**Calculated distance to the site's neighbours and maximum atomic spin moment for point defects in crystals that contain titanium**

This table gives 14 point defects in crystals that contain titanium with their distance to the site's neighbours and maximum atomic spin moment, calculated in VASP 6.6.1 with PBE.

```json
[
  {"crystal": "SrTiO3", "crystal structure": "cubic perovskite", "defect": "12.5% V", "mean distance to neighbours (Å)": 1.94, "max. spin moment of an atom (μB)": 0.74},
  {"crystal": "TiSiO4", "crystal structure": "C2", "defect": "6.25% N, +0.5% biaxial strain in the (110) plane", "mean distance to neighbours (Å)": 1.80, "max. spin moment of an atom (μB)": 0.53},
  {"crystal": "K2TiF6", "crystal structure": "P-3m1", "defect": "Ba-doped, cell of 27 atoms", "mean distance to neighbours (Å)": 2.88, "max. spin moment of an atom (μB)": 0.31},
  {"crystal": "ZrHfTi2O8", "crystal structure": "Imm2", "defect": "Ta-doped, cell of 36 atoms", "mean distance to neighbours (Å)": 2.01, "max. spin moment of an atom (μB)": 0.23},
  {"crystal": "TiAlCo2", "crystal structure": "P4/mmm", "defect": "25% Fe", "mean distance to neighbours (Å)": 2.51, "max. spin moment of an atom (μB)": 2.80},
  {"crystal": "Ba2SrTi3O9", "crystal structure": "P3m1", "defect": "Bi-doped, cell of 30 atoms", "mean distance to neighbours (Å)": 2.16, "max. spin moment of an atom (μB)": 0.18},
  {"crystal": "TiO2", "crystal structure": "C2", "defect": "12.5% Al", "mean distance to neighbours (Å)": 1.77, "max. spin moment of an atom (μB)": 0.38},
  {"crystal": "TiWCN", "crystal structure": "P3m1", "defect": "11.1% Ta", "mean distance to neighbours (Å)": 2.20, "max. spin moment of an atom (μB)": 0.62},
  {"crystal": "Li4TiO4", "crystal structure": "Cmcm", "defect": "Sb-doped, cell of 36 atoms", "mean distance to neighbours (Å)": 2.01, "max. spin moment of an atom (μB)": 0.20},
  {"crystal": "Ti4Al7Co", "crystal structure": "Pmmm", "defect": "7.14% Zn", "mean distance to neighbours (Å)": 2.81, "max. spin moment of an atom (μB)": 0.97},
  {"crystal": "ZrHf2TiO8", "crystal structure": "I-4", "defect": "Cu-doped, cell of 48 atoms", "mean distance to neighbours (Å)": 1.89, "max. spin moment of an atom (μB)": 0.99},
  {"crystal": "TiPtSi", "crystal structure": "half-Heusler", "defect": "12.5% Mn", "mean distance to neighbours (Å)": 2.55, "max. spin moment of an atom (μB)": 3.45},
  {"crystal": "ZrTi2N3", "crystal structure": "P-3m1", "defect": "Mn-doped, cell of 24 atoms", "mean distance to neighbours (Å)": 2.20, "max. spin moment of an atom (μB)": 3.78},
  {"crystal": "TiVO4", "crystal structure": "Cmmm", "defect": "Nb-doped, cell of 24 atoms", "mean distance to neighbours (Å)": 1.99, "max. spin moment of an atom (μB)": 1.16}
]
```

The distance to the site's neighbours of Ba-doped K2TiF6, 2.88 Å, is the largest in the table. That of TiO2 with 12.5% Al, 1.77 Å, is the smallest. Sorting by distance to the site's neighbours gives no clear trend in maximum atomic spin moment.

Bi-doped Ba2SrTi3O9 and Mn-doped ZrTi2N3 differ little in distance to the site's neighbours, 2.16 Å against 2.20 Å, yet clearly in maximum atomic spin moment, 0.18 μB against 3.78 μB. Distance to the site's neighbours averages 1.95 Å over the 8 crystals that contain oxygen and 2.52 Å over the remaining ones.